Using r2SCAN in GPAW 26.7.0, we calculated the density, formation energy and lattice parameter a of 7 crystals of space group P3m1 that contain carbon, and the results are collected in the table below. Unlike the other columns, the mean atomic mass was not calculated but simply read off the chemical formula.

```json
[
  {"crystal": "SnC5", "mean atomic mass (u)": 29.8, "density (g/cm³)": 5.726, "formation energy (eV/atom)": 1.1809, "a (Å)": 2.67},
  {"crystal": "ZrHfCN", "mean atomic mass (u)": 73.9, "density (g/cm³)": 9.951, "formation energy (eV/atom)": -1.3743, "a (Å)": 3.21},
  {"crystal": "SnPb2C", "mean atomic mass (u)": 136.3, "density (g/cm³)": 8.738, "formation energy (eV/atom)": 0.7519, "a (Å)": 3.60},
  {"crystal": "HfTiSi4C6", "mean atomic mass (u)": 34.2, "density (g/cm³)": 4.846, "formation energy (eV/atom)": -0.1927, "a (Å)": 3.19},
  {"crystal": "Ge3Sn2C7", "mean atomic mass (u)": 44.9, "density (g/cm³)": 5.827, "formation energy (eV/atom)": 1.0260, "a (Å)": 3.05},
  {"crystal": "GeC5", "mean atomic mass (u)": 22.1, "density (g/cm³)": 4.755, "formation energy (eV/atom)": 0.7710, "a (Å)": 2.79},
  {"crystal": "V4GeSnC4", "mean atomic mass (u)": 44.3, "density (g/cm³)": 5.454, "formation energy (eV/atom)": 0.1512, "a (Å)": 3.35}
]
```

A larger lattice parameter a tends to go with a higher mean atomic mass in this table. The comparison of HfTiSi4C6 with Ge3Sn2C7 goes against the trend. With 3.19 Å to 3.05 Å, HfTiSi4C6 has the larger lattice parameter a, but with 34.2 u to 44.9 u, its mean atomic mass is the lower of the two. No crystal in the table has a lattice parameter a above that of SnPb2C, which comes to 3.60 Å, and none falls below that of SnC5, at 2.67 Å.